### Density and mean nearest-neighbour distance of crystals of space group P4/mmm that contain silicon

The table lists the calculated density and mean nearest-neighbour distance of 14 crystals of space group P4/mmm that contain silicon, obtained with r2SCAN in the unnamed plane-wave code.

```
crystal     density (g/cm³)  mean nearest-neighbour distance (Å)
CdCo2Si                 8.7                                 2.43
NbWSi4                  7.7                                 2.63
La2NiSiTe6              6.5                                 2.78
Ta2SiC                 11.9                                 2.40
InPt5Si                16.7                                 2.55
NbCoSi2                 6.6                                 2.61
TaWSi4                  9.5                                 2.63
FeCoSi4                 5.0                                 2.31
CoNi3Si8                5.0                                 2.30
VWSi4                   7.4                                 2.54
ZrSiN2                  5.4                                 2.24
PtSiGe                  9.6                                 2.52
CoWSi2                 10.0                                 2.52
La2NiSiSe6              6.1                                 2.59
```

The table shows no clear relation between mean nearest-neighbour distance and density. The mean nearest-neighbour distance of InPt5Si (2.55 Å) is close to that of VWSi4 (2.54 Å), while the density is 16.7 g/cm³ and 7.4 g/cm³ respectively.